# How point defects in crystals that contain chlorine compare in maximum shift of a host atom, defect formation energy and maximum gap near the Fermi level

Here are 12 point defects in crystals that contain chlorine, each with its maximum shift of a host atom, defect formation energy and maximum gap near the Fermi level. The numbers come from calculations with PBEsol, run in the unnamed code.

| crystal | crystal structure | defect | max. shift of a host atom (Å) | defect formation energy (eV) | max. gap near the Fermi level (eV) |
|---|---|---|---|---|---|
| Li5BrCl4 | I4/mmm | Br-on-Cl antisite (site 1 of 2), cell of 50 atoms | 0.12 | 0.45 | 5.7 |
| CaCl2O4 | – | O vacancy, sheet, cell of 27 atoms | 0.60 | 0.47 | 2.7 |
| Na3Ag2Cl5 | Immm | Ag vacancy, cell of 29 atoms | 0.28 | 0.47 | 2.3 |
| CsKAg4IBrCl4 | Pm | O interstitial, cell of 25 atoms | 0.75 | 0.81 | 1.4 |
| Rb3Cr2Cl9 | P6_3/mmc | Cr interstitial, cell of 29 atoms | 0.22 | 1.05 | 0.2 |
| KClO3 | P2_1/m | Cl vacancy, cell of 39 atoms | 1.34 | 1.58 | 2.7 |
| LaBi2ClO4 | P4/mmm | Cl interstitial, cell of 33 atoms | 0.15 | 2.42 | 0.8 |
| K4Br3Cl | Im-3m | K interstitial, cell of 33 atoms | 0.96 | 2.72 | 4.0 |
| K2PtCl4 | P4/mmm | K vacancy, cell of 27 atoms | 0.15 | 4.13 | 1.9 |
| Sr2CrClO4 | Pbcm | C interstitial, cell of 33 atoms | 0.97 | 4.15 | 1.6 |
| Cs3Rb3IBr2Cl3 | Cmm2 | Cl vacancy (next to 2 Br, 4 Cl, 4 Cs and 4 Rb), cell of 35 atoms | 0.08 | 4.44 | 3.2 |
| LaCl3 | P6_3/m | La vacancy, cell of 23 atoms | 0.19 | 12.90 | 3.7 |

The maximum gap near the Fermi level and the maximum shift of a host atom do not follow each other in any obvious way. On average, the maximum gap near the Fermi level is 3.6 eV for the 4 crystals that contain bromine. For the rest, it is 2.0 eV. These are neutral defects. The energies take the pure elements as the source and sink of atoms.